## Density of states near the Fermi level and mean nearest-neighbour distance in a set of films that contain gold

Listed below are 7 films that contain gold together with their density of states near the Fermi level and mean nearest-neighbour distance, each obtained from a PBEsol calculation in the unnamed code.

```
crystal             crystal structure                    film  DOS within 0.2 eV of the Fermi level (states/eV per atom)  mean nearest-neighbour distance (Å)
Mn2NiAuSb2(11-20)                 R3m                   8.6 Å                                                      0.435                                2.503
Zn2Cu2AgAuPt2(110)                  –  9 Å, Au at the surface                                                      0.382                                2.596
Ga2Au(111)               antifluorite                  10.5 Å                                                      0.439                                2.628
AgAu2Pt3(010)                    Amm2                   5.5 Å                                                      0.791                                2.646
AuPt(11-20)                   WC type                   7.0 Å                                                      0.748                                2.654
CuAuSn8(010)                     C222                   5.8 Å                                                      0.446                                2.720
Nb8Au(110)                     I4/mmm                  20.5 Å                                                      1.018                                2.788
```

Taken as a whole, the table suggests that a higher density of states near the Fermi level usually accompanies a larger mean nearest-neighbour distance. One departure from the trend involves CuAuSn8(010) and AgAu2Pt3(010). The mean nearest-neighbour distance is 2.720 Å for CuAuSn8(010) and 2.646 Å for AgAu2Pt3(010), whereas the density of states near the Fermi level is 0.446 states/eV per atom and 0.791 states/eV per atom respectively, so the density of states near the Fermi level of CuAuSn8(010) is lower despite its larger mean nearest-neighbour distance. The largest mean nearest-neighbour distance in the table belongs to Nb8Au(110) (2.788 Å). The smallest mean nearest-neighbour distance belongs to Mn2NiAuSb2(11-20) (2.503 Å).